Band gap, lattice parameter a and density of crystals of space group P31m from calculation

I ran PBE+D3(BJ) calculations in the unnamed plane-wave code for 10 crystals of space group P31m, and the table gives the band gap, lattice parameter a and density that came out of them.

```json
[
  {"crystal": "Pt6Te6Se5S", "band gap (eV)": 0.000, "a (Å)": 6.7642, "density (g/cm³)": 10.1},
  {"crystal": "TaNbSeO3", "band gap (eV)": 0.000, "a (Å)": 5.3020, "density (g/cm³)": 7.8},
  {"crystal": "Hf3Sn3Te5SeS6", "band gap (eV)": 0.000, "a (Å)": 6.5749, "density (g/cm³)": 6.4},
  {"crystal": "Zn6Bi3BrCl2", "band gap (eV)": 0.000, "a (Å)": 7.8557, "density (g/cm³)": 5.5},
  {"crystal": "Ga12Te9Se2S", "band gap (eV)": 0.359, "a (Å)": 6.9207, "density (g/cm³)": 5.3},
  {"crystal": "Al2GaIn9Te3Se9", "band gap (eV)": 0.522, "a (Å)": 6.9934, "density (g/cm³)": 5.2},
  {"crystal": "GeSn2Se3S3", "band gap (eV)": 0.536, "a (Å)": 6.3635, "density (g/cm³)": 5.1},
  {"crystal": "Ge2SnSe3S3", "band gap (eV)": 0.263, "a (Å)": 6.2223, "density (g/cm³)": 5.0},
  {"crystal": "Zn6As3BrCl2", "band gap (eV)": 0.000, "a (Å)": 7.1099, "density (g/cm³)": 4.4},
  {"crystal": "Al5GaIn6Se6S6", "band gap (eV)": 1.127, "a (Å)": 6.5643, "density (g/cm³)": 4.3}
]
```

As far as this table goes, the lattice parameter a does not follow the band gap in any recognisable way. I find the largest lattice parameter a for Zn6Bi3BrCl2, 7.8557 Å, and the smallest for TaNbSeO3, 5.3020 Å.